This table holds calculated lattice parameter c and basal-plane lattice thermal conductivity at 300 K for 11 crystals of space group I-42m. The method was r2SCAN, run in VASP.

| crystal | c (Å) | basal-plane lattice thermal conductivity at 300 K (W/(m K)) |
|---|---|---|
| MgAl2Se4 | 11.8513 | 16 |
| Al3InSb4 | 12.5344 | 22 |
| Si7Sn | 11.1389 | 44 |
| MgIn2Se4 | 11.8770 | 6 |
| Al3InAs4 | 11.5408 | 29 |
| Si7Ge | 10.9337 | 63 |
| Al3InP4 | 11.1303 | 31 |
| ZrHf3O8 | 10.3746 | 4 |
| Si7C | 10.2424 | 101 |
| Zr3HfO8 | 10.4276 | 4 |
| MgGa2Se4 | 11.7799 | 13 |

- Knowing the lattice parameter c of a crystal in this table says little about its basal-plane lattice thermal conductivity at 300 K.
- Of the crystals listed, 3 contain silicon. Their basal-plane lattice thermal conductivity at 300 K averages 69 W/(m K), against 16 W/(m K) for the others.
- Consider MgAl2Se4 16 W/(m K), MgGa2Se4 13 W/(m K), MgIn2Se4 6 W/(m K). Only one element changes, moving down a group. Each step lowers the basal-plane lattice thermal conductivity at 300 K.